### Band gaps across a set of crystals of space group P2_1 that contain selenium

The table below lists the band gaps of 8 crystals of space group P2_1 that contain selenium, which I calculated with PBE in GPAW 26.7.0. All structures had been relaxed with PBEsol first, and the calculations here were done on those. The mean atomic mass was not a result of the calculations but followed from the formula.

```
crystal     band gap (eV)  mean atomic mass (u)
Li2H2SeO5            4.31                    17
Na5AlSe2S2           2.44                    36
Na5YSe2S2            2.59                    43
Na5InSe2S2           1.80                    45
Cd3Se3O10            3.23                    46
LiAgSe               0.00                    65
FePdAs2Se2           0.30                    78
Pd2TeSe3             0.00                    96
```

Crystals with a higher mean atomic mass mostly had a smaller band gap. Cd3Se3O10 and Na5AlSe2S2 did not fit this. The mean atomic mass of Cd3Se3O10 was higher (46 u against 36 u), but its band gap was larger, 3.23 eV against 2.44 eV.